Table of bulk modulus, heat capacity at 300 K and entropy at 298 K: crystals of space group Cm

The table collects calculated bulk modulus, heat capacity at 300 K and entropy at 298 K for 6 crystals of space group Cm. The method was PET-OMAD-S, and the program UPET.

```
crystal      bulk modulus (GPa)  isobaric heat capacity at 300 K (J/(K·mol of atoms))  entropy at 298 K (J/(K·mol of atoms))
Ba2Mg4BiAs3               41.66                                                 24.14                                     38
Ba2Mg4SbAs3               42.57                                                 24.08                                     36
Zn3CdSe4                  58.48                                                 23.90                                     39
Cd4Se3S                   52.75                                                 23.89                                     42
MgZnO2                   128.64                                                 19.36                                     19
B2PN                     222.36                                                 13.20                                      8
```

By and large, the heat capacity at 300 K falls as the bulk modulus rises in this table, so that a higher bulk modulus usually means a lower heat capacity at 300 K. An exception is Zn3CdSe4: its bulk modulus is higher than that of Cd4Se3S (58.48 GPa against 52.75 GPa), yet its heat capacity at 300 K is higher (23.90 J/(K·mol of atoms) against 23.89 J/(K·mol of atoms)). Of all the crystals listed, B2PN has the highest bulk modulus (222.36 GPa) and Ba2Mg4BiAs3 the lowest (41.66 GPa).